Below are 9 crystals of space group P4_2/mmc. For each one, the table shows the elastic constant C44 and density that come out of our PET-MAD-S 1.6 calculations in UPET 0.3.1.

```
crystal	C44 (GPa)	density (g/cm³)
TaPtMo2	53.14	14.732
NbPtMo2	54.21	12.386
TiPtMo2	61.78	11.549
NiCu2O3	18.25	6.272
SrAgN	28.32	5.875
LiPbAs	3.54	5.700
SrInN	33.57	5.574
LiPbP	1.61	5.184
SrLiN	26.45	3.333
```

If we compare any two crystals, the one with the higher elastic constant C44 most often has the higher density as well. SrInN breaks this: its elastic constant C44 is 33.57 GPa against 18.25 GPa for NiCu2O3, so it has the higher elastic constant C44, yet its density of 5.574 g/cm³ is lower than the 6.272 g/cm³ of NiCu2O3.

If we scan the elastic constant C44 column, TiPtMo2 comes out on top and LiPbP ends up at the bottom. Among these crystals, 3 contain molybdenum. Their elastic constant C44 averages 56.38 GPa, compared with 18.62 GPa for the others.